## Results for crystals of space group Cmc2_1: longitudinal speed of sound, lattice parameter c and minimum optical phonon frequency

Using PET-OMAD-S in UPET, we obtain the longitudinal speed of sound, lattice parameter c and minimum optical phonon frequency of 10 crystals of space group Cmc2_1. The table below lists the results.

<table>
<tr><th>crystal</th><th>longitudinal speed of sound (km/s)</th><th>c (Å)</th><th>min. optical phonon at Γ (cm⁻¹)</th></tr>
<tr><td>Mg2CdSeS2</td><td>4.654</td><td>6.6483</td><td>47</td></tr>
<tr><td>Al3P2N</td><td>8.248</td><td>5.8068</td><td>108</td></tr>
<tr><td>Cu2SiO3</td><td>4.261</td><td>5.0177</td><td>53</td></tr>
<tr><td>Si2P2O</td><td>5.737</td><td>5.8297</td><td>103</td></tr>
<tr><td>CdHg2Se2S</td><td>3.167</td><td>6.9675</td><td>20</td></tr>
<tr><td>Al2O3</td><td>7.945</td><td>4.9438</td><td>160</td></tr>
<tr><td>CdHg2SeS2</td><td>3.287</td><td>6.8628</td><td>23</td></tr>
<tr><td>Mg2HgSe2S</td><td>3.752</td><td>6.8060</td><td>26</td></tr>
<tr><td>HfSi2C3</td><td>6.994</td><td>4.9943</td><td>121</td></tr>
<tr><td>Si2As2O</td><td>4.532</td><td>6.0152</td><td>73</td></tr>
</table>

Al2O3 has the highest minimum optical phonon frequency in the table, 160 cm⁻¹, and CdHg2Se2S has the lowest, 20 cm⁻¹. On the whole, the longitudinal speed of sound rises with the minimum optical phonon frequency, with some exceptions. Cu2SiO3 and Mg2CdSeS2 go against this tendency: Cu2SiO3 has the higher minimum optical phonon frequency (53 cm⁻¹ against 47 cm⁻¹), yet its longitudinal speed of sound is lower (4.261 km/s against 4.654 km/s). Splitting the table, we find a mean minimum optical phonon frequency of 29 cm⁻¹ for the 4 crystals that contain sulfur and of 103 cm⁻¹ for the rest.